Calculations with MACE-MPA-0, carried out in MACE 0.3.16, provide the Poisson's ratio, transverse speed of sound, lattice parameter a and longitudinal speed of sound of the 8 crystals of space group Im-3m that contain oxygen listed in the table below.

| crystal | Poisson's ratio | transverse speed of sound (km/s) | a (Å) | longitudinal speed of sound (km/s) |
|---|---|---|---|---|
| MoTe3O12 | 0.24 | 4.415 | 7.64 | 7.59 |
| Re3MoO12 | 0.28 | 4.141 | 7.61 | 7.47 |
| Ca12Si3SnO4 | 0.22 | 3.673 | 9.59 | 6.14 |
| Ba4TiSn3O12 | 0.24 | 3.601 | 8.29 | 6.17 |
| Ca12SiSn3O4 | 0.21 | 3.585 | 9.69 | 5.91 |
| Ba4Hf3NbO12 | 0.26 | 3.431 | 8.39 | 6.02 |
| Ba3SrHf4O12 | 0.26 | 3.421 | 8.38 | 5.99 |
| Ba4HfNb3O12 | 0.29 | 3.284 | 8.34 | 6.04 |

On the whole, the lattice parameter a is smaller where the longitudinal speed of sound is higher. The tendency does not hold for Ca12Si3SnO4 and Ba3SrHf4O12. The longitudinal speed of sound is 6.14 km/s for Ca12Si3SnO4 and 5.99 km/s for Ba3SrHf4O12, but the lattice parameter a of Ca12Si3SnO4, 9.59 Å, is larger than the 8.38 Å of Ba3SrHf4O12. Averaged over the 3 crystals that contain tin, the lattice parameter a is 9.19 Å. For the others, the mean is 8.07 Å.